# Crystals of space group Cmm2 that contain germanium: calculated lattice parameter c and formation energy

The table below lists the lattice parameter c and formation energy of 8 crystals of space group Cmm2 that contain germanium, calculated with r2SCAN in the unnamed code.

```
crystal     c (Å)  formation energy (eV/atom)
Zr2TiGeO8   6.198                      -3.067
HfSiGe2O8   5.855                      -2.453
ZrSiGe2O8   5.876                      -2.420
SiGe2SnO8   5.827                      -2.025
WSiGe2O8    5.945                      -1.995
HfTiSiGe    7.499                      -0.464
TiNbSiGe    7.549                      -0.398
SiGe2Sn3C2  5.689                       0.560
```

No clear relation between formation energy and lattice parameter c shows up in this table.